### Calculated mean nearest-neighbour distance and basal-plane product of resistivity and mean free path of crystals that contain nickel

For 10 crystals that contain nickel, the mean nearest-neighbour distance and basal-plane product of resistivity and mean free path were calculated with PBEsol using VASP, and the results are collected in the following table.

| crystal | structure | mean nearest-neighbour distance (Å) | basal-plane product of resistivity and mean free path (×10⁻¹⁶ Ω m²) |
|---|---|---|---|
| InNi3AgBi | P3m1 | 2.604 | 11.5 |
| NiAuSnBi | P3m1 | 2.649 | 9.5 |
| Al3NiCuIr | P4mm | 2.528 | 15.1 |
| NiPtSi3 | P3m1 | 2.337 | 8.9 |
| Ni3PtSiGe | P3m1 | 2.386 | 8.2 |
| NiTc | P4/mmm | 2.539 | 4.4 |
| AlNi | CsCl type | 2.480 | 7.3 |
| NiPdPt | P3m1 | 2.574 | 4.7 |
| FeCoNi2 | R-3m | 2.455 | 5.2 |
| NiCu2Pt | R-3m | 2.504 | 6.7 |

No clear relation between the mean nearest-neighbour distance and the basal-plane product of resistivity and mean free path is apparent in this table. The two ends of the range in basal-plane product of resistivity and mean free path are marked by Al3NiCuIr, with 15.1 ×10⁻¹⁶ Ω m², and by NiTc, with 4.4 ×10⁻¹⁶ Ω m².